The following values are calculated, not measured: minimum optical phonon frequency and volume per atom for 10 crystals of space group R3m that contain tin, obtained with MACE-MPA-0 in MACE.

```
crystal,min. optical phonon at Γ (cm⁻¹),volume per atom (Å³)
TiSnPb2O6,-99.1,13.53
HfSnPb2O6,-84.8,14.47
Ni2Cu3AgSn2,32.8,14.80
ZrSnPb2O6,-84.4,14.80
HgSnCO,38.7,17.14
GeSn2C,59.6,22.23
Si4Ge5Sn,44.1,23.11
ZnSnAsP,58.9,24.91
GeSnTeSe,58.6,28.62
GeSn9,19.8,34.49
```

Of the crystals listed, GeSn2C has the highest minimum optical phonon frequency, at 59.6 cm⁻¹, while TiSnPb2O6 has the lowest, at -99.1 cm⁻¹. The minimum optical phonon frequency and the volume per atom broadly rise together. Crystals with a higher minimum optical phonon frequency mostly also have a larger volume per atom. An exception is GeSn2C: its minimum optical phonon frequency (59.6 cm⁻¹) is higher than that of GeSn9 (19.8 cm⁻¹), yet its volume per atom (22.23 Å³) is smaller than that of GeSn9 (34.49 Å³). Of the crystals listed, 3 contain lead. Their mean minimum optical phonon frequency is -89.4 cm⁻¹, while the others have a mean of 44.6 cm⁻¹. Any negative entry among the phonon frequencies represents an imaginary mode. Its presence means that this form of the structure is not stable.